### Table of maximum shift of a host atom and defect formation energy for point defects in crystals that contain platinum

UPET 0.3.1 calculations with PET-OMat-S gave the maximum shift of a host atom and defect formation energy of the 16 point defects in crystals that contain platinum tabulated below.

| crystal | crystal structure | defect | max. shift of a host atom (Å) | defect formation energy (eV) |
|---|---|---|---|---|
| AuPt7 | Fm-3m | Au vacancy, cell of 31 atoms | 0.083 | 0.30 |
| In2Pt10AsP | Pmmm | As-on-In antisite, cell of 28 atoms | 0.125 | 1.74 |
| PtRu2 | Immm | Ru-on-Pt antisite, cell of 27 atoms | 0.042 | 0.16 |
| PtIrSi2 | P2_1/m | C interstitial, cell of 33 atoms | 0.782 | 3.53 |
| Ca2Pt3O8 | R-3m | Cu interstitial, cell of 27 atoms | 0.146 | 1.45 |
| FeNi6Pt | P4/mmm | Ni vacancy (next to 4 Fe and 8 Ni), cell of 31 atoms | 0.038 | 1.69 |
| Pt8Si5Ge3 | Pm | Ge-on-Si antisite (site 2 of 4), cell of 32 atoms | 0.113 | 0.37 |
| Ni3PtSi4 | Pmc2_1 | Ni-on-Si antisite (site 3 of 4), cell of 32 atoms | 0.217 | 0.93 |
| Fe7Pt | Im-3m | Fe vacancy (next to 8 Fe), cell of 31 atoms | 0.056 | 1.95 |
| BaPtSi3 | I4mm | Pt interstitial, cell of 26 atoms | 0.866 | 0.92 |
| AlCuPt2 | Pmmm | Al vacancy, +1% biaxial strain in the (100) plane, cell of 31 atoms | 0.095 | 3.02 |
| Hg4Pt | Im-3m | H interstitial, cell of 26 atoms | 0.283 | 0.68 |
| PtTe2 | CdI2 type | Pt vacancy, cell of 26 atoms | 0.051 | 2.47 |
| NiPtSi2 | Pmc2_1 | Pt-on-Ni antisite, cell of 32 atoms | 0.124 | -0.29 |
| NiPtSiGe | P2_1/m | Pt vacancy, cell of 31 atoms | 0.215 | 2.04 |
| Al2PtIr | P4/mmm | Al vacancy, cell of 31 atoms | 0.117 | 1.79 |

The maximum shift of a host atom and the defect formation energy show no clear relation in this table. Similar maximum shift of a host atom does not imply similar defect formation energy: the As-on-In antisite in In2Pt10AsP and the Pt-on-Ni antisite in NiPtSi2 have 0.125 Å and 0.124 Å but 1.74 eV and -0.29 eV. The largest maximum shift of a host atom belongs to the Pt interstitial in BaPtSi3 (0.866 Å), the smallest maximum shift of a host atom to the Ni vacancy in FeNi6Pt (0.038 Å). Mean maximum shift of a host atom: 0.386 Å for the 6 crystals that contain silicon, 0.104 Å for the rest.